## Films that contain cobalt: density of states near the Fermi level and maximum atomic spin moment

The table below lists the density of states near the Fermi level and maximum atomic spin moment of 13 films that contain cobalt, all calculated with PW91 in FLEUR. Structural relaxation was carried out beforehand with PBEsol, and the resulting structures were used without further change.

| crystal | crystal structure | film | DOS within 0.2 eV of the Fermi level (states/eV per atom) | max. spin moment of an atom (μB) |
|---|---|---|---|---|
| Mn2Fe3Co5(010) | – | 10 Å, Mn at the surface | 1.0 | 3.151 |
| Fe2CoNi(110) | P4/mmm | 8.1 Å | 0.8 | 2.898 |
| FeCo(010) | Cmme | 7.9 Å | 1.1 | 2.691 |
| Fe3Co5Ru2(010) | – | 10 Å, Ru at the surface | 1.2 | 2.593 |
| Al4FeCo(001) | – | 13 Å, Fe at the surface | 0.7 | 2.321 |
| AlCo2Ru2(001) | – | 7 Å, Co at the surface | 1.6 | 1.994 |
| Co2Ni2Cu(001) | – | 12 Å, Co at the surface | 1.1 | 1.872 |
| CoPd(111) | – | 8 Å, Pd at the surface | 0.9 | 1.775 |
| CoAu(111) | – | 8 Å, Au at the surface | 0.4 | 1.701 |
| CoNi2CuPt(001) | – | 12 Å, Pt at the surface | 1.3 | 1.694 |
| AlCo2Ir(010) | Immm | 8.2 Å | 1.1 | 1.666 |
| CoCu3(111) | Cu3Au type | 6.1 Å | 1.0 | 1.437 |
| CoWMo(001) | – | 13 Å, Co at the surface | 1.1 | 1.120 |

Among the crystals listed, AlCo2Ru2(001) has the highest density of states near the Fermi level, at 1.6 states/eV per atom, while CoAu(111) has the lowest, at 0.4 states/eV per atom. The densities of states near the Fermi level and maximum atomic spin moments listed here do not follow each other in any evident way.